The rows hold 18 crystals of space group P3m1. Their density, maximum zone-centre phonon frequency without LO shift, elastic constant C11 and longitudinal speed of sound are calculated values, obtained with Stillinger-Weber in LAMMPS.

```json
[
  {"crystal": "Hg2TeSe", "density (g/cm³)": 8.18, "max. phonon at Γ, no LO shift (cm⁻¹)": 206.30, "C11 (GPa)": 68.8, "longitudinal speed of sound (km/s)": 2.88},
  {"crystal": "Hg4SeS3", "density (g/cm³)": 7.85, "max. phonon at Γ, no LO shift (cm⁻¹)": 344.81, "C11 (GPa)": 96.0, "longitudinal speed of sound (km/s)": 3.46},
  {"crystal": "ZnHg3Se2S2", "density (g/cm³)": 7.34, "max. phonon at Γ, no LO shift (cm⁻¹)": 412.06, "C11 (GPa)": 98.8, "longitudinal speed of sound (km/s)": 3.63},
  {"crystal": "HgZnTe2", "density (g/cm³)": 7.01, "max. phonon at Γ, no LO shift (cm⁻¹)": 265.81, "C11 (GPa)": 77.7, "longitudinal speed of sound (km/s)": 3.18},
  {"crystal": "Zn2CdHg3Te6", "density (g/cm³)": 7.01, "max. phonon at Γ, no LO shift (cm⁻¹)": 263.25, "C11 (GPa)": 74.8, "longitudinal speed of sound (km/s)": 3.14},
  {"crystal": "Cd2Hg2Te3Se", "density (g/cm³)": 6.97, "max. phonon at Γ, no LO shift (cm⁻¹)": 203.79, "C11 (GPa)": 70.4, "longitudinal speed of sound (km/s)": 3.14},
  {"crystal": "Cd3Hg3Se5S", "density (g/cm³)": 6.90, "max. phonon at Γ, no LO shift (cm⁻¹)": 351.48, "C11 (GPa)": 90.2, "longitudinal speed of sound (km/s)": 3.58},
  {"crystal": "Zn4Hg2Te3Se3", "density (g/cm³)": 6.56, "max. phonon at Γ, no LO shift (cm⁻¹)": 312.64, "C11 (GPa)": 90.6, "longitudinal speed of sound (km/s)": 3.68},
  {"crystal": "Zn3Hg3Se2S4", "density (g/cm³)": 6.41, "max. phonon at Γ, no LO shift (cm⁻¹)": 445.57, "C11 (GPa)": 114.2, "longitudinal speed of sound (km/s)": 4.16},
  {"crystal": "Cd4Hg2Se3S3", "density (g/cm³)": 6.22, "max. phonon at Γ, no LO shift (cm⁻¹)": 368.10, "C11 (GPa)": 100.8, "longitudinal speed of sound (km/s)": 3.97},
  {"crystal": "Zn3HgSe4", "density (g/cm³)": 6.16, "max. phonon at Γ, no LO shift (cm⁻¹)": 329.03, "C11 (GPa)": 104.3, "longitudinal speed of sound (km/s)": 3.93},
  {"crystal": "ZnCd3Te4", "density (g/cm³)": 5.84, "max. phonon at Γ, no LO shift (cm⁻¹)": 260.97, "C11 (GPa)": 77.2, "longitudinal speed of sound (km/s)": 3.52},
  {"crystal": "ZnCd3Te2Se2", "density (g/cm³)": 5.77, "max. phonon at Γ, no LO shift (cm⁻¹)": 270.14, "C11 (GPa)": 83.5, "longitudinal speed of sound (km/s)": 3.76},
  {"crystal": "Zn5CdTe3Se3", "density (g/cm³)": 5.58, "max. phonon at Γ, no LO shift (cm⁻¹)": 316.03, "C11 (GPa)": 113.3, "longitudinal speed of sound (km/s)": 4.34},
  {"crystal": "Zn5HgTe3S3", "density (g/cm³)": 5.57, "max. phonon at Γ, no LO shift (cm⁻¹)": 412.90, "C11 (GPa)": 148.5, "longitudinal speed of sound (km/s)": 4.79},
  {"crystal": "Cd4TeSeS2", "density (g/cm³)": 5.41, "max. phonon at Γ, no LO shift (cm⁻¹)": 356.32, "C11 (GPa)": 92.9, "longitudinal speed of sound (km/s)": 4.16},
  {"crystal": "Zn2Cd2TeS3", "density (g/cm³)": 4.97, "max. phonon at Γ, no LO shift (cm⁻¹)": 440.67, "C11 (GPa)": 142.7, "longitudinal speed of sound (km/s)": 5.07},
  {"crystal": "Zn3CdSeS3", "density (g/cm³)": 4.61, "max. phonon at Γ, no LO shift (cm⁻¹)": 452.52, "C11 (GPa)": 126.8, "longitudinal speed of sound (km/s)": 5.25}
]
```

Sort the rows by density, and the longitudinal speed of sound mostly falls. Compare Zn3Hg3Se2S4 with ZnCd3Te2Se2. The density is 6.41 g/cm³ for Zn3Hg3Se2S4 and 5.77 g/cm³ for ZnCd3Te2Se2. The longitudinal speed of sound is 4.16 km/s and 3.76 km/s. So Zn3Hg3Se2S4 has the higher density and yet the higher longitudinal speed of sound. The mean density is 6.85 g/cm³ for the 12 crystals that contain mercury, and 5.36 g/cm³ for the rest. The density ranges from 4.61 g/cm³ for Zn3CdSeS3 to 8.18 g/cm³ for Hg2TeSe.